### Computed density and formation energy for crystals of space group Cm

Listed below are the density and formation energy of 15 crystals of space group Cm, as calculated with rev-vdW-DF2 using VASP.

```
crystal	density (g/cm³)	formation energy (eV/atom)
In3Ag5O4	6.8	-0.334
Al3Sb3As4P2	4.6	-0.159
InB3P2N2	4.4	-0.126
PbTe3S	6.5	-0.085
Cd2Si2Sb3I3	5.8	-0.143
Zr3SnS8	3.9	-1.374
GaIn3Te2SeS	5.2	-0.400
Co2AsPSe6	5.5	-0.211
Ga3InTe2SeS	5.0	-0.392
Ni2AsPSe6	5.5	-0.136
ZnSn3O4	6.1	-1.280
Mo3SnTe6Se2	7.1	-0.162
Zn3GeO4	5.3	-1.234
Pt3GeO4	11.2	-0.249
GePbO2	7.4	-1.183
```

Of the crystals listed, Pt3GeO4 has the highest density (11.2 g/cm³) and Zr3SnS8 the lowest density (3.9 g/cm³). No clear relation between the density and the formation energy is apparent in this table. When the crystals are divided according to whether they contain germanium, the mean density is 8.0 g/cm³ for the 3 that do and 5.5 g/cm³ for those that do not.